Calculated values of the formation energy and density are reported for 12 crystals of space group R-3m. SIESTA was used throughout, with LDA as the method.

```json
[
  {"crystal": "HfTa", "formation energy (eV/atom)": 0.23, "density (g/cm³)": 15.7},
  {"crystal": "FeAu", "formation energy (eV/atom)": 0.33, "density (g/cm³)": 14.7},
  {"crystal": "NbW", "formation energy (eV/atom)": 0.45, "density (g/cm³)": 13.8},
  {"crystal": "W2SiC", "formation energy (eV/atom)": 0.03, "density (g/cm³)": 13.6},
  {"crystal": "ZrTa", "formation energy (eV/atom)": 0.26, "density (g/cm³)": 11.7},
  {"crystal": "Ta2Nb3N5", "formation energy (eV/atom)": -1.59, "density (g/cm³)": 11.4},
  {"crystal": "TiTa", "formation energy (eV/atom)": 0.17, "density (g/cm³)": 11.2},
  {"crystal": "NiCu", "formation energy (eV/atom)": 0.01, "density (g/cm³)": 9.8},
  {"crystal": "Al4CoAgRu2", "formation energy (eV/atom)": -0.52, "density (g/cm³)": 7.6},
  {"crystal": "NbVC2", "formation energy (eV/atom)": -0.58, "density (g/cm³)": 7.1},
  {"crystal": "Sn4Te3Se", "formation energy (eV/atom)": -0.34, "density (g/cm³)": 6.6},
  {"crystal": "BaSi2", "formation energy (eV/atom)": -0.42, "density (g/cm³)": 4.3}
]
```

Among the crystals considered, HfTa has the highest density, at 15.7 g/cm³, while the lowest density, 4.3 g/cm³, is obtained for BaSi2. A tendency for the formation energy to be higher in crystals whose density is higher can be seen in the table. An exception is found for Ta2Nb3N5 and Sn4Te3Se. The density of Ta2Nb3N5 is higher (11.4 g/cm³ against 6.6 g/cm³), yet its formation energy is lower (-1.59 eV/atom against -0.34 eV/atom). The series TiTa 11.2 g/cm³, ZrTa 11.7 g/cm³, HfTa 15.7 g/cm³ differs by a single element taken from successive rows of one group, and the density rises at every step.